The table below gives the lattice parameter c and mean nearest-neighbour distance of 6 crystals with the wurtzite structure, as calculated with revPBE+D3(BJ) in SIESTA.

| crystal | c (Å) | mean nearest-neighbour distance (Å) |
|---|---|---|
| CdTe | 7.5326 | 2.8167 |
| ZnS | 6.2575 | 2.3386 |
| AlN | 4.9600 | 1.8803 |
| BeO | 4.3644 | 1.6473 |
| CdSe | 7.0608 | 2.6475 |
| CdS | 6.7354 | 2.5326 |

The largest mean nearest-neighbour distance in the table belongs to CdTe (2.8167 Å). The smallest is that of BeO (1.6473 Å). The ranking by mean nearest-neighbour distance coincides entirely with the ranking by lattice parameter c.